## Computed volume per atom, density and effective electron mass of crystals that contain nitrogen

The table lists the volume per atom, density and effective electron mass of 13 crystals that contain nitrogen, calculated with rVV10 in VASP 6.6.1.

| crystal | volume per atom (Å³) | density (g/cm³) | electron mass (mₑ) |
|---|---|---|---|
| H4SeCN2 (P2_12_12) | 11.6 | 2.199 | 1.229 |
| Ge2SnN4 (R3m) | 11.8 | 6.412 | 0.086 |
| H3C8NOF2 (P2_1/c) | 9.9 | 1.861 | 4.055 |
| Au2C2SN2O (Pm) | 18.1 | 5.674 | 0.823 |
| ScAl3N4 (P-43m) | 11.7 | 3.224 | 0.736 |
| C8NCl4 (P-1) | 15.5 | 2.079 | 3.212 |
| Al2B2AsN3 (Pmm2) | 14.3 | 2.790 | 0.411 |
| Na2C2SN2O (Pm) | 16.6 | 1.823 | 0.757 |
| AlBN2 (Amm2) | 11.1 | 2.467 | 0.449 |
| Cu2C2SN2O (Pm) | 16.0 | 2.956 | 0.925 |
| SiGe4SnN8 (R3m) | 10.9 | 5.995 | 0.179 |
| AlB2N3 (R32) | 10.9 | 2.307 | 0.875 |
| H4SeCN2 (P-42_1m) | 13.5 | 1.895 | 1.783 |

In general, where the effective electron mass is larger, the density is lower. The trend fails for H4SeCN2 (P2_12_12) against Na2C2SN2O: H4SeCN2 (P2_12_12) leads in effective electron mass (1.229 mₑ against 0.757 mₑ), but its density is higher (2.199 g/cm³ against 1.823 g/cm³). Ge2SnN4 tops the table in density with 6.412 g/cm³. Na2C2SN2O sits at the bottom with 1.823 g/cm³. For the 3 crystals that contain hydrogen, the density averages 1.985 g/cm³. The rest average 3.573 g/cm³.